## Crystals that contain phosphorus: calculated effective electron mass, volume per atom and minimum direct gap

The table lists the effective electron mass, volume per atom and minimum direct gap of 20 crystals that contain phosphorus, calculated with r2SCAN in VASP.

```
crystal,structure,electron mass (mₑ),volume per atom (Å³),minimum direct gap (eV)
In4As3P,P-43m,0.022,27.8,0.305
AlIn2Sb2P,I-4m2,0.060,30.0,0.607
BaSrHgP2,Cmc2_1,0.189,28.6,0.688
B4P3N,P-43m,0.452,10.1,0.733
Ga6SbAs2P3,Cm,0.084,22.4,0.767
Al4SbP3,Amm2,0.298,22.5,0.815
In6AsP5,C222,0.062,26.2,0.866
GaIn5P6,P-4m2,0.085,24.8,1.112
GaIn4P5,Imm2,0.086,24.6,1.150
Al2Ga2SbAs2P,Aem2,0.160,23.6,1.161
Ga4As3P,Cm,0.138,22.1,1.167
Rb4HgP2,R-3m,0.303,40.3,1.199
Al2Ga2As3P,Cm,0.116,22.2,1.506
K2Mg2SbP,P4mm,0.249,28.4,1.682
Mg3AsP,Pmm2,0.368,22.8,1.743
Ca2PBr,P-6m2,0.324,31.7,1.769
AlPSe4,I-4,0.661,26.7,1.996
Al2PN,P-4m2,0.337,14.8,2.146
Li3P,P6_3/mmc,0.306,14.5,2.518
SiP12O20,I23,0.938,13.4,3.895
```

A larger effective electron mass is, in most cases, accompanied by a larger minimum direct gap. The trend does not hold for B4P3N and Al2Ga2As3P. Although the effective electron mass of B4P3N is larger (0.452 mₑ compared with 0.116 mₑ), its minimum direct gap is smaller, at 0.733 eV against 1.506 eV.